**Formation energy and band gap across crystals of space group C2/m**

So we have 7 crystals of space group C2/m. For each, the table shows the formation energy and band gap, calculated with r2SCAN. The code was VASP 6.6.1.

```
crystal	formation energy (eV/atom)	band gap (eV)
TiNbSi4	-0.4690	0.00
ScTaO4	-3.4795	4.10
Sn2Te5	-0.0969	0.53
TiSi3O8	-2.9653	2.21
Cs2SnSe3	-1.1106	2.24
Hf2TaWC4	-0.7850	0.00
Ta6WB7	-0.6416	0.00
```

The formation energy and the band gap mostly pull in opposite directions. The crystals with the higher formation energy tend to have the smaller band gap. Here's an exception. The formation energy of Sn2Te5, -0.0969 eV/atom, is higher than the -0.7850 eV/atom of Hf2TaWC4. Even so, the band gap of Sn2Te5 is larger: 0.53 eV, where Hf2TaWC4 has 0.00 eV.